Calculated electron affinity, ionisation energy and minimum direct gap of films with (110) faces

We calculated the electron affinity, ionisation energy and minimum direct gap of 10 films with (110) faces. The method was r2SCAN, and the runs were done in VASP. All structures had already been relaxed with PBEsol. The values here were calculated on those structures.

<table>
<tr><th>crystal</th><th>crystal structure</th><th>film</th><th>electron affinity (eV)</th><th>ionisation energy (eV)</th><th>minimum direct gap (eV)</th></tr>
<tr><td>BaSrO2(110)</td><td>P4/mmm</td><td>10.7 Å</td><td>0.8</td><td>3.106</td><td>2.4</td></tr>
<tr><td>Sc4AlN5(110)</td><td>I4/mmm</td><td>4.4 Å</td><td>2.4</td><td>3.538</td><td>1.2</td></tr>
<tr><td>PbSnS2(110)</td><td>P4/mmm</td><td>8.7 Å</td><td>3.4</td><td>3.766</td><td>0.3</td></tr>
<tr><td>La2YCu3O6(110)</td><td>C2/m</td><td>3.6 Å</td><td>2.0</td><td>4.125</td><td>2.2</td></tr>
<tr><td>Pb2SeS(110)</td><td>P4/mmm</td><td>9.0 Å</td><td>3.5</td><td>4.423</td><td>0.9</td></tr>
<tr><td>ZnSnSb2(110)</td><td>–</td><td>9 Å, Sb at the surface</td><td>4.5</td><td>4.680</td><td>0.8</td></tr>
<tr><td>CuI(110)</td><td>zinc blende</td><td>18.9 Å</td><td>2.9</td><td>4.801</td><td>1.9</td></tr>
<tr><td>GaAs(110)</td><td>zinc blende</td><td>8.0 Å</td><td>3.9</td><td>5.204</td><td>1.6</td></tr>
<tr><td>LiAsSe2(110)</td><td>C2/m</td><td>5.4 Å</td><td>4.8</td><td>5.257</td><td>0.5</td></tr>
<tr><td>HfSiO4(110)</td><td>I4_1/amd</td><td>9.3 Å</td><td>3.2</td><td>8.263</td><td>5.1</td></tr>
</table>

The electron affinity and the minimum direct gap tend to go opposite ways. A larger electron affinity usually comes with a smaller minimum direct gap. There can be exceptions. Compare ZnSnSb2(110) with PbSnS2(110). The electron affinity is 4.5 eV for ZnSnSb2(110) and 3.4 eV for PbSnS2(110). The minimum direct gap is 0.8 eV for ZnSnSb2(110) and 0.3 eV for PbSnS2(110). So here the trend breaks, since the minimum direct gap of ZnSnSb2(110) is larger. The same thing happens with HfSiO4(110) and Sc4AlN5(110). HfSiO4(110) has an electron affinity of 3.2 eV, and Sc4AlN5(110) has 2.4 eV. That gives HfSiO4(110) the larger electron affinity. But in minimum direct gap it is 5.1 eV against 1.2 eV, so HfSiO4(110)'s minimum direct gap is larger. In the table, LiAsSe2(110) has the largest electron affinity. That value is 4.8 eV. At the other end sits BaSrO2(110), with 0.8 eV. 3 of the crystals contain oxygen. Their average electron affinity comes to 2.0 eV. The other crystals average 3.6 eV.